**Transverse speed of sound and volume per atom in a set of crystals that contain gallium**

The table below lists the transverse speed of sound and volume per atom of 9 crystals that contain gallium, calculated with PET-MAD-S 1.6 in UPET. The mean atomic mass in the table is not a calculated result but follows directly from the chemical formula.

| crystal | mean atomic mass (u) | transverse speed of sound (km/s) | volume per atom (Å³) |
|---|---|---|---|
| GaInTl2Se4 (I-42m) | 113.65 | 1.4 | 27.8 |
| GaIn3Sb4 (P-43m) | 112.65 | 2.0 | 33.4 |
| GaInSb2 (Ima2) | 107.02 | 2.1 | 32.0 |
| LaAl2GaSb4 (Cm) | 93.70 | 2.0 | 30.7 |
| AlGaSbAs (P3m1) | 73.35 | 2.7 | 25.9 |
| Lu4AlGaIn4N10 (Pm) | 69.80 | 3.2 | 12.0 |
| GaAl3As4 (Pm) | 56.29 | 3.1 | 22.9 |
| Ga3AsN2 (Imm2) | 52.02 | 3.4 | 14.4 |
| AlGa3P2N2 (P3m1) | 40.76 | 3.8 | 15.6 |

The transverse speed of sound ranges from 1.4 km/s for GaInTl2Se4 to 3.8 km/s for AlGa3P2N2. The mean atomic mass and the transverse speed of sound show a broad tendency to run in opposite directions. Crystals with a higher mean atomic mass mostly have a lower transverse speed of sound. A counterexample is provided by GaInSb2 and LaAl2GaSb4. The former has the higher mean atomic mass, 107.02 u as opposed to 93.70 u, but the higher transverse speed of sound, 2.1 km/s as opposed to 2.0 km/s. Separating out the 3 crystals that contain nitrogen gives a mean transverse speed of sound of 3.5 km/s for this subset and 2.2 km/s for the others.